# Table of minimum direct gap and electron affinity for films with (110) faces

For 7 films with (110) faces, the minimum direct gap and electron affinity were calculated with PBE using GPAW 26.7.0, and the results are given below. The crystal structures used here had been relaxed beforehand with PBEsol.

\begin{tabular}{lrrrr}
\hline
crystal & crystal structure & film & minimum direct gap (eV) & electron affinity (eV) \\
\hline
CsCl(110) & rock salt & 14.6 Å & 4.3 & 1.18 \\
NaBr(110) & rock salt & 8.4 Å & 3.7 & 2.31 \\
PbS(110) & rock salt & 4.2 Å & 1.9 & 2.89 \\
HgTe(110) & zinc blende & 6.9 Å & 0.8 & 4.04 \\
In2Se3(110) & Imm2 & 3.9 Å & 2.0 & 3.61 \\
PtSnS4(110) & Imma & 10.2 Å & 0.6 & 5.16 \\
NaCl(110) & rock salt & 15.8 Å & 4.4 & 1.84 \\
\hline
\end{tabular}

A tendency is seen for the electron affinity to be smaller where the minimum direct gap is larger. Against this tendency, the electron affinity of In2Se3(110) (3.61 eV) is larger than that of PbS(110) (2.89 eV), even though the minimum direct gap of In2Se3(110) (2.0 eV) is larger than that of PbS(110) (1.9 eV). The electron affinity ranges from 1.18 eV for CsCl(110) to 5.16 eV for PtSnS4(110).